We calculated the maximum shift of a host atom, outward shift of the neighbours and gap between filled and empty levels of 8 point defects in crystals that contain titanium with PBE+D3(BJ), using VASP, and the results are listed below.

| crystal | crystal structure | defect | max. shift of a host atom (Å) | mean outward shift of neighbours (Å) | gap between filled and empty levels (eV) |
|---|---|---|---|---|---|
| TiSnS4 | P3m1 | S-on-Sn antisite, cell of 24 atoms | 0.118 | -0.1 | 0.436 |
| Hf2TiS6 | P-3m1 | Ti-on-Hf antisite, cell of 36 atoms | 0.077 | -0.1 | 0.232 |
| TiSnSe2S2 | P3m1 | Se-on-Sn antisite, cell of 24 atoms | 0.046 | 0.0 | 0.000 |
| Ti2BrN2Cl | R3m | N-on-Cl antisite, cell of 24 atoms | 0.261 | 0.0 | 0.114 |
| TiSn3Se3S5 | P3m1 | S vacancy (site 1 of 5), cell of 35 atoms | 0.689 | 0.0 | 0.241 |
| TiBrN | Pmmn | Ti vacancy, cell of 23 atoms | 0.204 | 0.1 | 0.000 |
| TiIN | Pmmn | N vacancy, cell of 23 atoms | 0.366 | 0.1 | 0.000 |
| TiPBr | P3m1 | Ti-on-P antisite, cell of 27 atoms | 0.218 | 0.2 | 0.000 |

If you compare pairs of crystals, the one with the larger outward shift of the neighbours mostly has the smaller gap between filled and empty levels. Compare the S vacancy in TiSn3Se3S5 with the Ti-on-Hf antisite in Hf2TiS6: the S vacancy in TiSn3Se3S5 has a larger outward shift of the neighbours (0.0 Å versus -0.1 Å), and still its gap between filled and empty levels of 0.241 eV is larger than the 0.232 eV of the Ti-on-Hf antisite in Hf2TiS6. The mean gap between filled and empty levels is 0.227 eV for the 4 crystals that contain sulfur and 0.029 eV for all others.